This table gives effective hole mass, band gap and effective electron mass for 7 crystals that contain tin. Calculations done in GPAW at the PBEsol level. Mean atomic mass was taken from the chemical formula. No calculation involved.

| crystal | hole mass (mₑ) | band gap (eV) | electron mass (mₑ) | mean atomic mass (u) |
|---|---|---|---|---|
| SiGe3Sn2N8 (C2/m) | 0.7 | 0.9 | 0.2 | 42.53 |
| SiSn3O8 (P3m1) | 3.0 | 1.9 | 0.4 | 42.68 |
| KSn2BiO6 (Amm2) | 1.6 | 1.3 | 0.3 | 58.15 |
| Ba3Hf2SnO9 (P4/mmm) | 1.2 | 2.7 | 0.4 | 68.78 |
| K2Hg3Sn2S8 (C2) | 0.9 | 1.3 | 0.4 | 78.26 |
| Cs2GeSnI4Br2 (Pmmm) | 0.3 | 0.9 | 0.2 | 112.46 |
| Hf2CoAuSn2 (R3m) | 0.5 | 0.8 | 1.0 | 141.72 |

Trend: larger effective hole mass, larger band gap. It holds for most rows, not all. SiSn3O8 and Ba3Hf2SnO9 go against this. Effective hole mass: 3.0 mₑ for SiSn3O8, 1.2 mₑ for Ba3Hf2SnO9. Band gap: 1.9 eV for SiSn3O8, 2.7 eV for Ba3Hf2SnO9. So SiSn3O8 has the larger effective hole mass but the smaller band gap. Ba3Hf2SnO9 has the largest band gap in the table, 2.7 eV. Hf2CoAuSn2 has the smallest, 0.8 eV. Of these crystals, 3 contain oxygen. Their band gaps average 2.0 eV, against 1.0 eV for the others.

The calculations say nothing about whether each crystal can be made. Some of them exist only on paper.